The values in this table are gap between filled and empty levels, defect formation energy and maximum atomic spin moment for 8 hafnium vacancies, calculated in VASP 6.6.1 at the PBEsol level.

| crystal | crystal structure | defect | gap between filled and empty levels (eV) | defect formation energy (eV) | max. spin moment of an atom (μB) |
|---|---|---|---|---|---|
| HfO2 | P4_2/nmc | Hf vacancy, cell of 23 atoms | 0.14 | 16.7 | 0.55 |
| Hf3TiO8 | I-42m | Hf vacancy (8-fold site), cell of 23 atoms | 0.00 | 17.1 | 0.42 |
| HfTi3O8 | P-4m2 | Hf vacancy, cell of 47 atoms | 0.00 | 17.0 | 0.63 |
| HfTiO4 | P2_1 | Hf vacancy, cell of 23 atoms | 0.04 | 15.1 | 0.58 |
| Hf2GeSnO8 | Pmmm | Hf vacancy (site 2 of 3), cell of 23 atoms | 0.00 | 17.0 | 0.49 |
| HfSnO4 | P-42_1m | Hf vacancy, cell of 47 atoms | 0.00 | 17.9 | 0.45 |
| ZrHfSiGeO8 | I-4 | Hf vacancy, cell of 47 atoms | 0.02 | 17.7 | 0.43 |
| ZrHfO4 | P-4m2 | Hf vacancy, cell of 23 atoms | 0.13 | 16.8 | 0.55 |

If you compare defect formation energies and gaps between filled and empty levels, the crystals with the higher defect formation energies mostly have the smaller gaps between filled and empty levels. The Hf vacancy in ZrHfSiGeO8 and the Hf vacancy in HfTi3O8 are a case where the trend breaks. Although the Hf vacancy in ZrHfSiGeO8 has the higher defect formation energy, at 17.7 eV versus 17.0 eV, its gap between filled and empty levels is larger, at 0.02 eV versus 0.00 eV.

For clarity, these are neutral defects, and the energies assume atoms are exchanged with the pure elements.